### Films with (11-20) faces compared by electron affinity and ionisation energy

The table lists electron affinity and ionisation energy for 18 films with (11-20) faces. All values were calculated with LDA in VASP 6.6.1. r2SCAN was used for the relaxation that preceded these calculations.

| crystal | crystal structure | film | electron affinity (eV) | ionisation energy (eV) |
|---|---|---|---|---|
| CaSiGe(11-20) | R3m | 9.7 Å | 3.40 | 3.431 |
| Na2PtC2(11-20) | P-3m1 | 9.1 Å | 3.58 | 3.691 |
| SrCuAs(11-20) | P6_3/mmc | 6.3 Å | 3.88 | 3.981 |
| Ge5C(11-20) | P3m1 | 7.5 Å | 4.68 | 4.747 |
| Si3Ge4C(11-20) | P3m1 | 7.5 Å | 4.69 | 4.752 |
| MgBe2As2(11-20) | P-3m1 | 7.5 Å | 4.03 | 5.039 |
| MgZn2N2(11-20) | P-3m1 | 8.3 Å | 4.96 | 5.077 |
| Al3BiSbAs(11-20) | P3m1 | 6.4 Å | 4.98 | 5.100 |
| Ga2SbAs(11-20) | P3m1 | 8.3 Å | 4.14 | 5.142 |
| Al4SbAsP2(11-20) | R3m | 10.1 Å | 4.73 | 5.175 |
| SiC(11-20) | wurtzite | 9.2 Å, H-capped | 2.51 | 5.201 |
| InCdSbS(11-20) | R3m | 6.6 Å | 4.27 | 5.343 |
| MgHgTe2(11-20) | R3m | 9.2 Å | 4.34 | 5.568 |
| CaRu2O6(11-20) | P-31m | 10.4 Å | 5.34 | 5.574 |
| AlGa3InP5(11-20) | R3m | 7.8 Å | 4.37 | 5.608 |
| MgCdTe2(11-20) | P3m1 | 9.2 Å | 3.93 | 5.843 |
| BaMgC2O6(11-20) | R-3m | 7.5 Å | 2.97 | 6.697 |
| Li2TaNbO6(11-20) | R-3 | 10.3 Å | 4.17 | 7.311 |

Here the ionisation energy of a crystal does not help to predict its electron affinity. Averaged over the 3 crystals that contain silicon, the electron affinity is 3.53 eV. Over all other crystals it is 4.29 eV. Ga2SbAs(11-20) and SiC(11-20) have nearly the same ionisation energy, 5.142 eV and 5.201 eV. Their electron affinity differs clearly, 4.14 eV against 2.51 eV.